For 11 crystals of space group Cmmm that contain oxygen, the minimum direct gaps were calculated with HSE06, using VASP 6.6.1. The results are given in the table below. The calculations were performed on crystal structures previously relaxed with LDA. The mean atomic mass in the table is not a result of the calculations. It follows directly from the formula.

| crystal | mean atomic mass (u) | minimum direct gap (eV) |
|---|---|---|
| SiPbO4 | 50 | 1.8 |
| TiSiO4 | 23 | 2.7 |
| NbAlO4 | 31 | 2.9 |
| GeSnO4 | 43 | 3.1 |
| HfTi2Pb3O9 | 69 | 3.4 |
| ZrTi2Pb3O9 | 64 | 3.4 |
| ZrTiO4 | 34 | 3.9 |
| ZrSnO4 | 46 | 4.1 |
| HfSnO4 | 60 | 4.3 |
| SnSiO4 | 35 | 4.3 |
| Si3SnO8 | 28 | 5.7 |

There is no clear connection between the minimum direct gap and the mean atomic mass of these crystals. Of the crystals in the table, Si3SnO8 has the largest minimum direct gap, at 5.7 eV, and SiPbO4 has the smallest, at 1.8 eV. Of the crystals in the table, 5 contain tin. Their mean minimum direct gap is 4.3 eV, while the remaining crystals average 3.0 eV.